## Fermi velocity and density of states near the Fermi level of crystals that contain titanium

The table below lists the Fermi velocity and density of states near the Fermi level of 20 crystals that contain titanium, calculated with WC in SIESTA. Before these calculations, the structures were relaxed with PBEsol. The mean atomic mass follows from the formula, so it is not a calculated result.

```
crystal,structure,mean Fermi velocity (×10⁵ m/s),DOS within 0.2 eV of the Fermi level (states/eV per atom),mean atomic mass (u)
Ti2CN,R-3m,6.2,0.3,30
TiN,rock salt,7.4,0.4,31
TiAl3,I4/mmm,4.7,0.4,32
TiSi,Cmmm,4.4,0.5,38
TiNbSi2,Cmmm,4.3,0.5,49
TiMoC,P3m1,2.1,0.6,52
TiCu,P4/nmm,3.8,0.6,56
ZrTiSiGe,Pmm2,3.7,0.5,60
TiTaC2,R-3m,6.8,0.3,63
HfTiN2,P-6m2,2.9,0.6,64
TiWBC,R3m,4.5,0.4,64
TiTaCN,P3m1,4.4,0.3,64
TiWCN,R3m,6.3,0.3,64
TiWCO,R3m,6.2,0.2,65
Ti2CuRu,P4/mmm,2.7,0.9,65
TiWPC,R3m,3.9,0.5,69
TiMo,CsCl type,4.4,1.7,72
TiMnRh2,Heusler,3.8,0.3,77
TiNbRu2,P4/mmm,3.4,0.9,86
Ti2CuAu,P4mm,3.9,0.6,89
```

Among these crystals, TiN has the highest Fermi velocity, at 7.4 ×10⁵ m/s, and TiMoC the lowest, at 2.1 ×10⁵ m/s. Crystals with a higher Fermi velocity mostly have a lower density of states near the Fermi level.

For TiMo (Fermi velocity 4.4 ×10⁵ m/s, density of states near the Fermi level 1.7 states/eV per atom) and ZrTiSiGe (Fermi velocity 3.7 ×10⁵ m/s, density of states near the Fermi level 0.5 states/eV per atom), the tendency fails: the higher Fermi velocity belongs to TiMo, yet its density of states near the Fermi level is higher. Averaged over the 5 crystals that contain nitrogen, the Fermi velocity is 5.4 ×10⁵ m/s, compared with 4.2 ×10⁵ m/s for the rest.